**Calculated formation energy and volume per atom for crystals that contain arsenic**

I ran LDA calculations in VASP on 15 crystals that contain arsenic, and the table below collects their formation energy and volume per atom.

<table>
<tr><th>crystal</th><th>structure</th><th>formation energy (eV/atom)</th><th>volume per atom (Å³)</th></tr>
<tr><td>GaInAsP</td><td>R3m</td><td>-0.2264</td><td>23.46</td></tr>
<tr><td>MgGeAs2</td><td>I-42d</td><td>-0.2421</td><td>24.06</td></tr>
<tr><td>VCdAsO6</td><td>P-1</td><td>-1.9274</td><td>11.29</td></tr>
<tr><td>NaAg2AsS4</td><td>I-42m</td><td>-0.3725</td><td>22.08</td></tr>
<tr><td>InAu2As</td><td>Pmn2_1</td><td>-0.0363</td><td>19.40</td></tr>
<tr><td>In2AsP</td><td>R3m</td><td>-0.2016</td><td>26.13</td></tr>
<tr><td>Li5HfAs2N</td><td>P4/mmm</td><td>-0.8787</td><td>14.23</td></tr>
<tr><td>CsZnBAs2O8</td><td>P-1</td><td>-1.9461</td><td>14.57</td></tr>
<tr><td>AlIn3As4</td><td>Cm</td><td>-0.2504</td><td>26.10</td></tr>
<tr><td>Ga2InAs2P</td><td>P3m1</td><td>-0.2636</td><td>22.98</td></tr>
<tr><td>Ag2BiAsO6</td><td>R3</td><td>-0.9872</td><td>12.71</td></tr>
<tr><td>AlIn3As4</td><td>Cc</td><td>-0.2618</td><td>26.12</td></tr>
<tr><td>Ga2AsP</td><td>Pmn2_1</td><td>-0.3598</td><td>20.81</td></tr>
<tr><td>VMoAs2</td><td>P3m1</td><td>-0.4148</td><td>14.99</td></tr>
<tr><td>GaB3As4</td><td>R3m</td><td>0.0544</td><td>15.34</td></tr>
</table>

Of all entries, GaB3As4 shows the highest formation energy, 0.0544 eV/atom. At the other end is CsZnBAs2O8, with -1.9461 eV/atom. On the whole, the volume per atom follows the formation energy: a higher formation energy mostly comes with a larger volume per atom.

Compare GaB3As4 with AlIn3As4 (Cc): GaB3As4 has the higher formation energy (0.0544 eV/atom versus -0.2618 eV/atom), but a volume per atom (15.34 Å³) that is smaller than that of AlIn3As4 (Cc) (26.12 Å³). I find another exception in InAu2As and AlIn3As4 (Cm): InAu2As has the higher formation energy of the two (-0.0363 eV/atom versus -0.2504 eV/atom) and still shows a smaller volume per atom (19.40 Å³ versus 26.10 Å³). For the 3 entries that contain oxygen, the mean formation energy comes to -1.6202 eV/atom. For the others it is -0.2878 eV/atom. As is usual for LDA, volumes come out slightly small and densities slightly high.